Crystals that contain copper: densities

Below are the densities of 20 crystals that contain copper. They were calculated with PET-OMAD-S. The program was UPET 0.3.1. The mean atomic mass is fixed by the composition. It was not calculated.

| crystal | density (g/cm³) | mean atomic mass (u) |
|---|---|---|
| Al3Cu (P6_3/mmc) | 3.86 | 36.12 |
| BeCu (CsCl type) | 6.36 | 36.28 |
| Li2CuAgS2 (P-6m2) | 4.41 | 41.57 |
| CaYCu3S4 (P-43m) | 3.84 | 49.76 |
| Cu3S2 (P4mm) | 5.83 | 50.95 |
| AlCu3 (Pm-3n) | 7.45 | 54.41 |
| RbCu4S3 (P4/mmm) | 5.22 | 54.48 |
| MgZn2Cu (P4/mmm) | 6.29 | 54.65 |
| AlCuSe2 (I-42d) | 4.84 | 62.12 |
| TaCu3S4 (P-43m) | 5.17 | 62.48 |
| AlCuAg (Imma) | 7.66 | 66.13 |
| Cu6GeSn (Pmm2) | 9.13 | 71.58 |
| ZnCu2GeSe4 (I-4) | 5.64 | 72.62 |
| Al3CuPtRh (Pmmm) | 7.70 | 73.75 |
| CuAg2SbSe4 (Pmm2) | 5.93 | 89.62 |
| InCuAg2 (Pmn2_1) | 10.01 | 98.53 |
| CuAg2Sn (Pmn2_1) | 9.89 | 99.50 |
| In2Cu3Bi (Amm2) | 9.19 | 104.88 |
| CuAgI2 (P-4m2) | 5.91 | 106.30 |
| Y4CuIr3 (Im-3m) | 10.60 | 124.48 |

As a rule, a higher mean atomic mass goes with a higher density in this table. Compare AlCuSe2 with BeCu. The mean atomic mass is higher for AlCuSe2 (62.12 u against 36.28 u). The density is lower for AlCuSe2 (4.84 g/cm³ against 6.36 g/cm³). This runs against the tendency.

The lower density of AlCuSe2 comes from the room its atoms take up. Its volume per atom is 21.29 Å³, against 9.47 Å³ for BeCu. This holds although AlCuSe2 has the heavier atoms. Density is the ratio of mean atomic mass to volume per atom. Consider the 5 crystals that contain sulfur. Their density has a mean of 4.89 g/cm³. The other crystals have a mean density of 7.36 g/cm³. Cu6GeSn has a mean atomic mass of 71.58 u, close to the 72.62 u of ZnCu2GeSe4. Its density of 9.13 g/cm³ is clearly apart from the 5.64 g/cm³ of ZnCu2GeSe4.